# Formation energy, bulk modulus and volume per atom across a set of crystals of space group Pmmm

For 12 crystals of space group Pmmm, we collect here the formation energy, bulk modulus and volume per atom as calculated with PET-MAD-S 1.6 using UPET.

| crystal | formation energy (eV/atom) | bulk modulus (GPa) | volume per atom (Å³) |
|---|---|---|---|
| Y2PCl2F | -2.354 | 62.6 | 25.34 |
| Y2PICl2 | -1.847 | 52.8 | 29.35 |
| Zr2Pb2N3F3 | -1.742 | 124.8 | 15.08 |
| Sc2AlInN4 | -1.368 | 203.2 | 10.94 |
| Sn2NClF4 | -1.333 | 77.8 | 20.02 |
| CsSnI2Cl | -1.317 | 17.7 | 42.29 |
| Zn2PdPt | -0.634 | 150.9 | 14.05 |
| La2In3Sn2Pb | -0.610 | 43.2 | 27.16 |
| Ca3La3Sn2 | -0.477 | 37.5 | 31.82 |
| VPdPt | -0.444 | 203.7 | 14.24 |
| BaLaAu10 | -0.409 | 92.8 | 21.91 |
| NbVSi2 | -0.263 | 154.9 | 14.42 |

Of all entries, VPdPt shows the highest bulk modulus, 203.7 GPa, and CsSnI2Cl the lowest, 17.7 GPa. The bulk modulus and the volume per atom tend to run counter to each other, with a higher bulk modulus generally accompanied by a smaller volume per atom. Not every crystal follows this pattern. Compare Y2PICl2 and La2In3Sn2Pb, whose bulk modulus values are 52.8 GPa and 43.2 GPa, respectively. Although the bulk modulus of Y2PICl2 is higher, its volume per atom (29.35 Å³) is larger than that of La2In3Sn2Pb (27.16 Å³). Splitting the table helps here: the 4 crystals that contain tin average 44.0 GPa in bulk modulus, the remaining ones 130.7 GPa. As with any such study, the calculations do not show which of these crystals can be made, and some of them have only ever existed on paper.